For 11 crystals of space group I4/mmm, the elastic constant C33 and transverse speed of sound were calculated with MACE-MPA-0+D3(BJ) using MACE 0.3.16, and the values are given below. The mean atomic mass in the table is not a result of the calculations but follows from the formula.

```
crystal     C33 (GPa)  transverse speed of sound (km/s)  mean atomic mass (u)
C              1167.1                             10.28                  12.0
Li2PtH4          82.8                              1.73                  30.4
Sc2Al2InN5      390.4                              5.19                  32.9
Na4BrCl3         54.4                              2.47                  34.8
Sr2SiO4         242.6                              4.06                  38.2
BaLi2Ta2O7       89.9                              3.09                  52.1
La2ZnO4         267.1                              2.92                  58.2
Mg3Zn2Se5       138.0                              2.96                  59.9
Sr2Ca2As2O       94.3                              2.91                  60.2
Ge              111.8                              2.20                  72.6
Sr4Sb2O          83.9                              2.44                  87.1
```

The lowest elastic constant C33 was calculated for Na4BrCl3 and the highest for C, with values of 54.4 GPa and 1167.1 GPa respectively. Where the transverse speed of sound is higher, the elastic constant C33 is mostly higher too. One exception is given by Na4BrCl3, whose transverse speed of sound (2.47 km/s) is higher than that of Ge (2.20 km/s) while its elastic constant C33 (54.4 GPa) is lower than that of Ge (111.8 GPa). BaLi2Ta2O7 and La2ZnO4 also depart from the tendency. Although a higher transverse speed of sound is obtained for BaLi2Ta2O7 (3.09 km/s, compared with 2.92 km/s for La2ZnO4), its elastic constant C33 of 89.9 GPa is lower than the 267.1 GPa found for La2ZnO4.